This report covers 6 crystals of space group P6/mmm. For each of them I calculated the elastic constant C13 and longitudinal speed of sound with MACE-MPA-0 in MACE 0.3.16, and the table gives the values.

\begin{tabular}{lrr}
\hline
crystal & C13 (GPa) & longitudinal speed of sound (km/s) \\
\hline
ThCu2 & 78.6 & 3.771 \\
NbCo6Ge6 & 100.3 & 5.704 \\
YCo3Ir2 & 113.2 & 4.689 \\
MnB2 & 147.9 & 8.936 \\
TaB2 & 154.5 & 6.641 \\
YZrCo6B4 & 157.6 & 7.081 \\
\hline
\end{tabular}

- Broadly, a crystal with a higher elastic constant C13 also has a higher longitudinal speed of sound in these results.
- The trend does not hold for YCo3Ir2 and NbCo6Ge6. Although the elastic constant C13 of YCo3Ir2 is higher (113.2 GPa compared with 100.3 GPa), its longitudinal speed of sound of 4.689 km/s is lower than the 5.704 km/s of NbCo6Ge6.
- The elastic constant C13 ranges from 78.6 GPa for ThCu2 to 157.6 GPa for YZrCo6B4.